Calculated densities of states near the Fermi level for crystals of space group R3m

Here are 7 crystals of space group R3m with their densities of states near the Fermi level. The values come from r2SCAN+D3(BJ) calculations run in GPAW. The geometries used here were relaxed with PBEsol first. The mean atomic mass is simply taken from each formula and isn't part of the calculated results. Whether all of these crystals can be made is not something these calculations show. A few exist only on paper.

```
crystal,DOS within 0.2 eV of the Fermi level (states/eV per atom),mean atomic mass (u)
In3Au2Sb,0.338,143.4
CdGeP2,0.214,61.7
MgPbSeC,0.133,80.6
AlBSbN,0.122,43.4
Li2AlAuAs2,0.064,64.6
BeGeAsP,0.047,46.9
In2SbAs,0.016,106.6
```

Density of states near the Fermi level and mean atomic mass don't follow each other in any obvious way here. Splitting the table: 3 crystals contain arsenic, and their mean density of states near the Fermi level is 0.042 states/eV per atom, against 0.202 states/eV per atom for the remaining ones. The highest density of states near the Fermi level belongs to In3Au2Sb (0.338 states/eV per atom), the lowest to In2SbAs (0.016 states/eV per atom).